The density, mean nearest-neighbour distance and formation energy of 15 crystals of three elements were calculated with PBE in the unnamed code and are tabulated below.

| crystal | structure | density (g/cm³) | mean nearest-neighbour distance (Å) | formation energy (eV/atom) |
|---|---|---|---|---|
| Ru4SiGe3 | R3 | 9.438 | 2.440 | -0.34 |
| LiScO2 | P6_3/mmc | 2.745 | 1.863 | -2.85 |
| Lu2Ga8Pd | P4/mmm | 8.242 | 2.781 | -0.47 |
| Sc2GaN3 | P3m1 | 4.117 | 2.036 | -1.21 |
| In5As3P2 | Imm2 | 5.052 | 2.619 | -0.24 |
| Mn2AuPd | Pmmm | 11.251 | 2.723 | -0.18 |
| TiPtSi | half-Heusler | 8.768 | 2.555 | -0.95 |
| Li2AuF5 | Cmcm | 4.061 | 1.879 | -1.97 |
| KSbSe2 | P2/c | 3.823 | 2.774 | -0.71 |
| Ga3As2P | Imm2 | 4.754 | 2.421 | -0.37 |
| CoSnO3 | R-3 | 6.397 | 2.062 | -1.15 |
| Zn5FeO6 | Cm | 5.338 | 1.992 | -1.31 |
| Ru2SbP | Pmn2_1 | 9.257 | 2.489 | -0.26 |
| Co3Ni2Ru5 | Cmmm | 10.777 | 2.581 | 0.16 |
| HfW2N3 | I4/mmm | 14.797 | 2.125 | -0.37 |

In most cases the mean nearest-neighbour distance is larger where the formation energy is higher. Ru2SbP departs from this: its formation energy is higher than that of KSbSe2 (-0.26 eV/atom against -0.71 eV/atom), yet its mean nearest-neighbour distance is smaller (2.489 Å against 2.774 Å). Co3Ni2Ru5 and Lu2Ga8Pd also depart from the tendency: Co3Ni2Ru5 has the higher formation energy (0.16 eV/atom against -0.47 eV/atom), yet its mean nearest-neighbour distance is smaller (2.581 Å against 2.781 Å). LiScO2 has the smallest mean nearest-neighbour distance (1.863 Å), and Lu2Ga8Pd the largest (2.781 Å).

As a rule, PBE slightly overestimates volumes and thus slightly underestimates densities.